We calculated the density, lattice parameter a and maximum zone-centre phonon frequency without LO shift of 18 crystals of the Cu3Au type using PET-OMat-S as implemented in UPET. The table below collects the values.

```
crystal  density (g/cm³)  a (Å)  max. phonon at Γ, no LO shift (cm⁻¹)
NbRh3              11.26  3.898                                205.24
MnPt3              17.61  3.923                                196.45
AgMo3              10.33  3.992                                219.66
ZrCd3               8.21  4.425                                157.18
LuGa3               8.44  4.229                                169.32
YAu3               13.63  4.359                                145.14
Mn3Ni               8.22  3.561                                257.16
Ni3Sb               9.60  3.722                                243.44
NiMo3               9.95  3.867                                246.31
Ce3Sn               8.10  4.799                                125.49
MnBe3               3.95  3.253                                580.27
TiCo3               8.17  3.574                                288.87
AgPt3              18.01  3.998                                186.23
Sc3Zn               3.88  4.410                                245.75
NbW3               15.65  4.089                                228.45
CdAu3              15.76  4.200                                132.77
AgRu3              11.67  3.882                                214.71
MnZn3               8.06  3.726                                253.48
```

- The highest maximum zone-centre phonon frequency without LO shift belonged to MnBe3 (580.27 cm⁻¹), the lowest to Ce3Sn (125.49 cm⁻¹).
- The maximum zone-centre phonon frequency without LO shift and the lattice parameter a tended to move in opposite directions in this table.
- One exception was Sc3Zn compared with MnPt3. Its maximum zone-centre phonon frequency without LO shift was higher, at 245.75 cm⁻¹ versus 196.45 cm⁻¹, but its lattice parameter a, at 4.410 Å, was larger than the 3.923 Å of MnPt3.
- The expected order also failed to hold for NbW3 and NbRh3. It was NbW3 that had the higher maximum zone-centre phonon frequency without LO shift, 228.45 cm⁻¹ against 205.24 cm⁻¹, but the lattice parameter a of NbW3 was larger, 4.089 Å against 3.898 Å for NbRh3.
- Averaged over the 4 crystals that contain manganese, the maximum zone-centre phonon frequency without LO shift came to 321.84 cm⁻¹. For the others it was 200.61 cm⁻¹.